The table below lists the band gap, mean nearest-neighbour distance and effective hole mass of 14 crystals of three elements, calculated with optB86b-vdW in VASP.

| crystal | structure | band gap (eV) | mean nearest-neighbour distance (Å) | hole mass (mₑ) |
|---|---|---|---|---|
| Li2GeN2 | I4/mmm | 1.1 | 1.848 | 1.136 |
| HfSiC2 | P6_3mc | 1.0 | 1.972 | 1.295 |
| B4AsP3 | Cm | 1.1 | 1.975 | 0.352 |
| PbZrO3 | P4mm | 2.2 | 2.149 | 0.591 |
| HfPbO3 | P4mm | 2.3 | 2.149 | 0.577 |
| Ca2ZnO3 | P-6m2 | 1.5 | 2.221 | 1.920 |
| TiSnCl6 | Fm-3m | 1.5 | 2.401 | 0.341 |
| W3MoS8 | Imm2 | 1.0 | 2.413 | 0.731 |
| Li6AsP | P-6m2 | 0.6 | 2.493 | 0.541 |
| TiSnS4 | P-3m1 | 0.4 | 2.507 | 0.729 |
| Al2TeSe | R3m | 0.9 | 2.565 | 0.348 |
| Mo2TeSe3 | P-3m1 | 0.3 | 2.574 | 2.025 |
| ZnSnSe2 | R3m | 0.6 | 2.574 | 0.380 |
| MoTeSe | R3m | 0.7 | 2.608 | 1.174 |

Among these crystals, TiSnCl6 has the smallest effective hole mass (0.341 mₑ) and Mo2TeSe3 the largest (2.025 mₑ). The effective hole mass does not follow the band gap in any clear way here. The 3 crystals that contain molybdenum have a mean effective hole mass of 1.310 mₑ, the others one of 0.746 mₑ.